Using Quantum ESPRESSO at the PBEsol level, we computed the mean nearest-neighbour distance and maximum atomic spin moment of 13 films that contain aluminium. The table collects these results.

| crystal | crystal structure | film | mean nearest-neighbour distance (Å) | max. spin moment of an atom (μB) |
|---|---|---|---|---|
| Ti2Al7(311) | – | 11 Å, Ti at the surface | 2.71 | 0.59 |
| MnAl2ReSn2(001) | P-4m2 | 6.1 Å | 2.66 | 2.88 |
| Mn2ZnAl(110) | P4/mmm | 5.7 Å | 2.56 | 3.07 |
| Al6Co2NiRu3(10-10) | P-3m1 | 10.7 Å | 2.47 | 0.98 |
| Al2Ni9Ge(0001) | P-3m1 | 18.3 Å | 2.46 | 0.00 |
| Al3Co(11-20) | R-3m | 4.2 Å | 2.46 | 1.45 |
| AlCo3(111) | Cu3Au type | 6.1 Å | 2.45 | 1.55 |
| Al2CoCu(110) | P4/mmm | 6.0 Å | 2.45 | 0.19 |
| AlCoCuW(110) | P4mm | 5.9 Å | 2.42 | 0.86 |
| AlCoPt(100) | I4mm | 4.1 Å | 2.42 | 1.81 |
| Ti4AlCoN2(11-20) | P-6m2 | 4.4 Å | 2.11 | 0.84 |
| VAlO3(0001) | R-3 | 9.1 Å | 1.87 | 1.30 |
| AlFeF5(100) | Immm | 5.4 Å | 1.81 | 3.35 |

Of the crystals in the table, AlFeF5(100) has the largest maximum atomic spin moment, 3.35 μB, and Al2Ni9Ge(0001) has the smallest, 0.00 μB. Knowing the mean nearest-neighbour distance of a crystal here tells us little about its maximum atomic spin moment. Although Al2Ni9Ge(0001) and AlCo3(111) agree closely in mean nearest-neighbour distance (2.46 Å and 2.45 Å), the maximum atomic spin moment of Al2Ni9Ge(0001) is 0.00 μB and that of AlCo3(111) is 1.55 μB.